Crystals of two elements with their computed bulk modulus, formation energy and shear modulus

Listed are 11 crystals of two elements together with their bulk modulus, formation energy and shear modulus. The numbers come from calculations with SevenNet-0, run in SevenNet. No calculation is behind the mean atomic mass. It is fixed by the composition given in the formula.

| crystal | structure | bulk modulus (GPa) | formation energy (eV/atom) | mean atomic mass (u) | shear modulus (GPa) |
|---|---|---|---|---|---|
| MoC | WC type | 352.35 | -0.08 | 53.98 | 135.9 |
| ReMo3 | Pm-3n | 311.70 | -0.10 | 118.52 | 77.3 |
| WN | wurtzite | 292.92 | -0.22 | 98.92 | 40.9 |
| AgMo7 | Im-3m | 219.44 | 0.19 | 97.44 | 31.8 |
| Al2Co5 | R-3m | 217.62 | -0.27 | 49.80 | 54.5 |
| Nb3Co | Pm-3n | 202.18 | -0.02 | 84.41 | 49.5 |
| TaFe2 | cubic Laves | 158.16 | -0.26 | 97.55 | 48.0 |
| MnNi | CsCl type | 154.13 | -0.07 | 56.82 | 30.1 |
| SiGe | I-4m2 | 68.91 | 0.29 | 50.36 | 29.5 |
| MgAg | R-3m | 54.13 | -0.14 | 66.09 | 17.1 |
| SnO2 | P3_221 | 19.36 | -1.37 | 50.24 | 7.9 |

There is a general tendency for a higher bulk modulus to go with a higher shear modulus. Do not expect it to hold for every pair. There are exceptions, WN among them. Its bulk modulus (292.92 GPa) is higher than that of Al2Co5 (217.62 GPa), while its shear modulus (40.9 GPa) is lower than that of Al2Co5 (54.5 GPa). If you separate out the 3 crystals that contain molybdenum, their mean bulk modulus comes to 294.50 GPa. The remaining crystals have a mean of 145.93 GPa. The bulk modulus spans a range from 19.36 GPa for SnO2 up to 352.35 GPa for MoC, which mark the lowest and highest values in the set.